Maximum atomic spin moment and density of states near the Fermi level of films that contain manganese

Below are the maximum atomic spin moment and density of states near the Fermi level of 9 films that contain manganese. They were calculated with LDA. The program was FLEUR. The structures used here were not relaxed with the same method. Their relaxation had been done with PBE.

```
crystal,crystal structure,film,max. spin moment of an atom (μB),DOS within 0.2 eV of the Fermi level (states/eV per atom)
Mg2MnAu(0001),–,"8 Å, Mn at the surface",4.0,0.533
MnBi(10-10),NiAs type,14.9 Å,3.5,0.569
MnAl2Ni(110),P4/mmm,9.9 Å,2.7,0.576
MnGaGe(001),P4/nmm,17.6 Å,2.1,0.645
MnO(110),rock salt,9.4 Å,4.0,0.678
MnGa(110),P4/mmm,9.6 Å,3.0,0.768
MnFeNi2(110),P4/mmm,7.4 Å,3.8,1.051
Mn2Fe3Co5(010),–,"10 Å, Mn at the surface",3.1,1.190
Mn3Sn(0001),P6_3/mmc,4.3 Å,3.0,1.572
```

MnBi(10-10) has a density of states near the Fermi level of 0.569 states/eV per atom, close to the 0.576 states/eV per atom of MnAl2Ni(110). Its maximum atomic spin moment of 3.5 μB is clearly apart from the 2.7 μB of MnAl2Ni(110). In this table, the density of states near the Fermi level and the maximum atomic spin moment show no clear relation.